Calculated minimum direct gaps of crystals that contain magnesium

SIESTA calculations at the PBEsol level were carried out for 8 crystals that contain magnesium, and the resulting minimum direct gaps are tabulated below. The mean atomic mass given in the table is derived from the formula, not from the calculations. Whether each of these crystals can actually be made is not shown by such calculations, and some are known only on paper.

```
crystal	structure	minimum direct gap (eV)	mean atomic mass (u)
MgTaNbO6	P-42_1m	2.4	43.8
Mg4Se3S	P-43m	2.7	45.8
MgHgSe2	P6_3mc	0.4	95.7
MgIn4CdO8	F-43m	1.4	51.7
MgSi2SnO7	C2	3.1	28.3
MgZn2SeS2	P3m1	1.9	49.7
Mg2SeS	I-42d	2.9	39.9
MgZnSe2	P6_3mc	1.7	61.9
```

Among the crystals listed, MgSi2SnO7 has the largest minimum direct gap, at 3.1 eV, and MgHgSe2 the smallest, at 0.4 eV. Crystals with a higher mean atomic mass tend to have a smaller minimum direct gap. This tendency is not followed by Mg4Se3S and MgTaNbO6. Although Mg4Se3S has the higher mean atomic mass (45.8 u against 43.8 u), its minimum direct gap is larger (2.7 eV against 2.4 eV).